Table of densities of states near the Fermi level, crystals that contain lanthanum

Calculated values (LDA, GPAW 26.7.0) of the densities of states near the Fermi level are tabulated for 7 crystals that contain lanthanum. Relaxation of the structures had been done with PBEsol in advance. Unlike the other columns, the mean atomic mass is fixed by the formula.

```
crystal             DOS within 0.2 eV of the Fermi level (states/eV per atom)  mean atomic mass (u)
NaLaTa2O6 (P4/mmm)                                                       0.27                    62
BaLaSi4 (P2/m)                                                           0.50                    65
LaNi2Ge2 (I4/mmm)                                                        0.79                    80
LaIrSi3 (I4mm)                                                           0.33                    83
La2CuAgSi2 (P-6m2)                                                       0.64                    84
La2Ga4NiPd (Amm2)                                                        0.67                    90
LaRh5 (P6/mmm)                                                           1.22                   109
```

LaRh5 has the highest density of states near the Fermi level (1.22 states/eV per atom) and NaLaTa2O6 the lowest density of states near the Fermi level (0.27 states/eV per atom). Where the density of states near the Fermi level is higher, the mean atomic mass is mostly higher too. Against the tendency, the mean atomic mass of LaNi2Ge2 is lower than that of La2CuAgSi2 (80 u against 84 u), although LaNi2Ge2 has the higher density of states near the Fermi level (0.79 states/eV per atom against 0.64 states/eV per atom).